# Minimum direct gaps for a set of crystals of two elements

This table summarizes minimum direct gaps of 7 crystals of two elements, as computed at the evGW@r2SCAN level with VASP. The structures used here come from relaxations with HSE06+D3. Mean atomic masses follow directly from the chemical formulae and were not computed.

| crystal | structure | minimum direct gap (eV) | mean atomic mass (u) |
|---|---|---|---|
| CO2 | Pnma | 12.0 | 15 |
| CO2 | Pbcn | 11.6 | 15 |
| Se2C | Pbcn | 5.3 | 57 |
| Te2C | Pbcn | 2.7 | 89 |
| InSe | R3m | 1.6 | 97 |
| HfSe2 | CdI2 type | 2.7 | 112 |
| HgI | I4/mmm | 3.5 | 164 |

Across the set, minimum direct gap spans 1.6 eV (InSe) to 12.0 eV (CO2 (Pnma)). Where the minimum direct gap is larger, the mean atomic mass is usually lower. Compared with InSe, HgI has a larger minimum direct gap (3.5 eV versus 1.6 eV) and yet a higher mean atomic mass (164 u versus 97 u).